## Crystals that contain nitrogen: band gap, effective electron mass and effective hole mass

For 10 crystals that contain nitrogen, the band gap, effective electron mass and effective hole mass were calculated with TASK. The calculations were run in GPAW, and the results are collected in the table. The crystal structures had been relaxed with PBEsol before these calculations. The mean atomic mass is derived from the formula of each crystal rather than calculated.

```
crystal	band gap (eV)	electron mass (mₑ)	mean atomic mass (u)	hole mass (mₑ)
NaCNO (R3m)	7.37	0.7	16.25	2.58
BN (wurtzite)	6.27	0.4	12.41	0.93
Al5GaN6 (P3m1)	4.95	0.3	24.06	0.82
ScGa2N3 (I-4m2)	3.06	0.3	37.74	0.75
GaN (zinc blende)	2.92	0.2	41.87	0.40
Li3N (P6_3/mmc)	2.58	0.4	8.71	1.25
ScGaN2 (R-3m)	2.26	0.5	35.67	0.65
PtN2 (Pa-3)	1.63	0.5	74.36	0.25
Ga2InN3 (I-4m2)	1.60	0.1	49.38	0.33
Ca3SbN (Pm-3m)	1.40	0.3	51.20	0.27
```

In general, the effective hole mass is smaller where the mean atomic mass is higher. This does not hold for every pair. NaCNO has a higher mean atomic mass than BN (16.25 u against 12.41 u), but a larger effective hole mass (2.58 mₑ against 0.93 mₑ). Among the listed crystals, the effective hole mass is largest for NaCNO, at 2.58 mₑ, and smallest for PtN2, at 0.25 mₑ.